The density, transverse speed of sound, minimum optical phonon frequency and shear modulus of 11 crystals of space group I4_1/amd were calculated with PET-OMat-S in UPET and are listed below.

```
crystal   density (g/cm³)  transverse speed of sound (km/s)  min. optical phonon at Γ (cm⁻¹)  shear modulus (GPa)
ScCd2               6.785                              1.66                            47.93                   19
SrAg2S2             4.982                              1.76                            23.92                   16
HfNiN2             10.427                              2.48                           101.69                   64
Ge                  6.234                              2.78                            91.56                   48
HfCuN2              9.687                              2.82                            80.92                   77
HfCdN2             10.252                              2.84                           −61.93                   83
Co3Ni2Pt           11.560                              2.85                            84.07                   94
HfZnN2              9.731                              3.04                           −80.50                   90
ZrHfN2             10.391                              3.58                           118.00                  133
TaVC2              10.348                              4.17                           118.29                  180
YScN2               5.098                              5.00                           −42.44                  128
```

Transverse speed of sound and shear modulus mostly rise together: a higher transverse speed of sound usually means a higher shear modulus. Counterexample: SrAg2S2 and ScCd2. Transverse speed of sound: 1.76 km/s and 1.66 km/s. Shear modulus: 16 GPa and 19 GPa. So SrAg2S2 has the higher transverse speed of sound and yet the lower shear modulus. The phonon table uses negative numbers to denote imaginary frequencies. An imaginary frequency means the structure is unstable in the form considered.